**Mean nearest-neighbour distance and surface energy of films with (100) faces that contain arsenic**

Here we report the mean nearest-neighbour distance and surface energy for 10 films with (100) faces that contain arsenic, all calculated with MACE-MPA-0 using MACE.

| crystal | crystal structure | film | mean nearest-neighbour distance (Å) | surface energy (J/m²) |
|---|---|---|---|---|
| In3As2N(100) | Imm2 | 4.0 Å | 2.273 | 0.4 |
| Al2GaSb2As(100) | Imm2 | 6.4 Å | 2.520 | 0.5 |
| Al2GaAs3(100) | I-4m2 | 6.0 Å | 2.449 | 0.6 |
| Al4GaAs5(100) | Imm2 | 8.1 Å | 2.452 | 0.6 |
| LiFeAs(100) | P4/nmm | 7.5 Å | 2.442 | 1.0 |
| Fe2As(100) | P4/nmm | 3.6 Å | 2.461 | 1.1 |
| Ti2AlAs(100) | Imm2 | 5.1 Å | 2.547 | 1.3 |
| MoAs2(100) | C2/m | 15.8 Å | 2.578 | 1.4 |
| VAs(100) | Pnma | 11.7 Å | 2.467 | 2.0 |
| Co2W2BAs(100) | Pmn2_1 | 6.8 Å | 2.192 | 2.5 |

The table's highest surface energy belongs to Co2W2BAs(100) (2.5 J/m²), its lowest to In3As2N(100) (0.4 J/m²). Knowing the mean nearest-neighbour distance of a crystal here tells little about its surface energy. The mean nearest-neighbour distance hardly separates Al4GaAs5(100) (2.452 Å) from VAs(100) (2.467 Å), yet their surface energies differ clearly, at 0.6 J/m² and 2.0 J/m².